### Elastic constant C11, Debye temperature and elastic constant C13 of crystals that contain germanium

The elastic constant C11, Debye temperature and elastic constant C13 reported here for 14 crystals that contain germanium are calculated values. I obtained them with PBEsol, as implemented in the unnamed plane-wave code, and list them in the table.

```
crystal     structure  C11 (GPa)  elastic Debye temperature (K)  C13 (GPa)
Ge3Sn3N8         R-3m        379                          590.8         90
TiWSi2Ge2        P4mm        274                          539.2         87
W5Ge3        P6_3/mcm        393                          318.1        157
Zn2SiGeSb4        I-4         83                          260.3         41
PdPtGe          I-4m2        226                          249.1        161
AlCo2Ge2        P-3m1        240                          445.9        102
Ni2Pd2SiGe       P4mm        246                          387.2        147
ZrHfGe2O8       I-4m2        365                          540.1        143
HfCo4Ge6        I-42m        268                          369.1        106
Ga4GeSb2Se      I-42m         81                          266.4         39
GeO2            I-42d         59                          288.4         23
Ge11Pb           P3m1        111                          283.4         30
LaCdGe         P6_3mc        148                          266.2         50
Ge11Sn           P3m1        121                          317.0         26
```

Of the crystals in the table, Ge3Sn3N8 has the highest Debye temperature, 590.8 K, and PdPtGe has the lowest, 249.1 K. The Debye temperature and the elastic constant C11 broadly go together in this table. A higher Debye temperature usually comes with a higher elastic constant C11. I find a departure from this tendency in GeO2 and PdPtGe. The Debye temperature is 288.4 K for GeO2 and 249.1 K for PdPtGe, so it is higher for GeO2, yet the elastic constant C11 of GeO2, 59 GPa, is lower than the 226 GPa of PdPtGe. I also find the opposite behaviour for TiWSi2Ge2 and W5Ge3, where the higher Debye temperature belongs to TiWSi2Ge2 (539.2 K, compared with 318.1 K for W5Ge3) but the elastic constant C11 of TiWSi2Ge2, 274 GPa, is lower than the 393 GPa obtained for W5Ge3. The crystals W5Ge3 and Ge11Sn have nearly the same Debye temperature, 318.1 K and 317.0 K, yet their elastic constants C11 differ clearly, 393 GPa against 121 GPa. I note that such calculations cannot tell whether each of these crystals can actually be made, and some exist only as hypothetical structures.